**Band gaps of crystals of space group Immm**

The table lists band gaps for 8 crystals of space group Immm, calculated with AM05 in Quantum ESPRESSO. All geometries come from an earlier relaxation with PBE. Mean atomic masses come from the formulas, not from the calculations.

| crystal | band gap (eV) | mean atomic mass (u) |
|---|---|---|
| Sc2AlN3 | 0.431 | 26.5 |
| Sc2InN3 | 1.093 | 41.1 |
| HfVB4 | 0.000 | 45.4 |
| Ge7Se5S2 | 0.000 | 69.1 |
| Ta2NbC3 | 0.000 | 81.8 |
| NbW2C3 | 0.000 | 82.8 |
| Lu2InN3 | 1.386 | 84.5 |
| Pb7Se5S2 | 0.409 | 136.4 |

No clear trend links the band gap to the mean atomic mass in these crystals. Split by whether they contain nitrogen, the crystals give mean band gap values of 0.970 eV (3 crystals) and 0.082 eV (the rest).